# Maximum zone-centre phonon frequency without LO shift, mean nearest-neighbour distance and density computed for a set of crystals of space group Immm

Calculations with PET-OMat-S in UPET 0.3.1 gave the maximum zone-centre phonon frequency without LO shift, mean nearest-neighbour distance and density of the 10 crystals of space group Immm listed here. The mean atomic mass followed from the formula and was not part of the calculated results.

```json
[
  {"crystal": "AlCo2Ir", "max. phonon at Γ, no LO shift (cm⁻¹)": 369.65, "mean nearest-neighbour distance (Å)": 2.508, "mean atomic mass (u)": 84.3, "density (g/cm³)": 11.13},
  {"crystal": "HgPb2Se3", "max. phonon at Γ, no LO shift (cm⁻¹)": 132.47, "mean nearest-neighbour distance (Å)": 2.970, "mean atomic mass (u)": 142.0, "density (g/cm³)": 8.36},
  {"crystal": "Li3NiC4", "max. phonon at Γ, no LO shift (cm⁻¹)": 1806.67, "mean nearest-neighbour distance (Å)": 1.739, "mean atomic mass (u)": 15.9, "density (g/cm³)": 2.62},
  {"crystal": "AlIn5Sb6", "max. phonon at Γ, no LO shift (cm⁻¹)": 206.20, "mean nearest-neighbour distance (Å)": 3.079, "mean atomic mass (u)": 111.0, "density (g/cm³)": 6.58},
  {"crystal": "Ag2PdO2", "max. phonon at Γ, no LO shift (cm⁻¹)": 461.30, "mean nearest-neighbour distance (Å)": 2.135, "mean atomic mass (u)": 70.8, "density (g/cm³)": 8.22},
  {"crystal": "Mn2Fe3", "max. phonon at Γ, no LO shift (cm⁻¹)": 259.69, "mean nearest-neighbour distance (Å)": 2.484, "mean atomic mass (u)": 55.5, "density (g/cm³)": 8.24},
  {"crystal": "AlIn5P6", "max. phonon at Γ, no LO shift (cm⁻¹)": 406.75, "mean nearest-neighbour distance (Å)": 2.659, "mean atomic mass (u)": 65.6, "density (g/cm³)": 5.13},
  {"crystal": "AlIn5As6", "max. phonon at Γ, no LO shift (cm⁻¹)": 253.19, "mean nearest-neighbour distance (Å)": 2.885, "mean atomic mass (u)": 87.6, "density (g/cm³)": 5.94},
  {"crystal": "NiCuAg2Sn2", "max. phonon at Γ, no LO shift (cm⁻¹)": 181.90, "mean nearest-neighbour distance (Å)": 2.692, "mean atomic mass (u)": 95.9, "density (g/cm³)": 8.69},
  {"crystal": "Sn3Se2S", "max. phonon at Γ, no LO shift (cm⁻¹)": 158.07, "mean nearest-neighbour distance (Å)": 2.966, "mean atomic mass (u)": 91.0, "density (g/cm³)": 5.63}
]
```

Of all entries, the maximum zone-centre phonon frequency without LO shift of Li3NiC4 was highest (1806.67 cm⁻¹), and that of HgPb2Se3 was lowest (132.47 cm⁻¹). Maximum zone-centre phonon frequency without LO shift and mean atomic mass tended to move in opposite directions: where the maximum zone-centre phonon frequency without LO shift was higher, the mean atomic mass was mostly lower. One exception was AlIn5Sb6: its maximum zone-centre phonon frequency without LO shift was higher than that of Sn3Se2S (206.20 cm⁻¹ against 158.07 cm⁻¹), yet its mean atomic mass was higher (111.0 u against 91.0 u). For AlIn5P6 406.75 cm⁻¹, AlIn5As6 253.19 cm⁻¹, AlIn5Sb6 206.20 cm⁻¹, in which one element moved down its group, the maximum zone-centre phonon frequency without LO shift went down at every step.